This page collects calculated volume per atom, transverse speed of sound and estimated Vickers hardness for 10 crystals of four elements. The calculations were carried out in UPET at the PET-OMat-S level.

```
crystal       structure  volume per atom (Å³)  transverse speed of sound (km/s)  estimated Vickers hardness (GPa)
AlGaIn3N5           R3m                14.095                              3.33                              10.1
Si6Ge3Sn2C           Cm                21.435                              3.19                               6.3
AlGa5As4P2           P1                22.742                              3.04                               6.2
Al2Ga3As4P          R3m                23.115                              3.08                               6.1
Ga2InAs2P          Imm2                24.605                              2.65                               5.2
Al2GaIn3As6          Pm                26.509                              2.51                               4.6
AlIn2SbP2          Imm2                27.476                              2.54                               4.3
In4SbAsP2            Pm                29.678                              2.25                               3.8
In4SbAsP2            Cm                29.644                              2.23                               3.8
Al3In5Sb6As2         Pm                32.164                              2.15                               3.4
```

The largest volume per atom in the table is found for Al3In5Sb6As2 (32.164 Å³), the smallest for AlGaIn3N5 (14.095 Å³). When the crystals are compared by volume per atom, those with the larger values are mostly found to have a lower estimated Vickers hardness. Averaged over the 4 crystals that contain antimony, the volume per atom is 29.741 Å³. For the remaining crystals, the average is 22.084 Å³.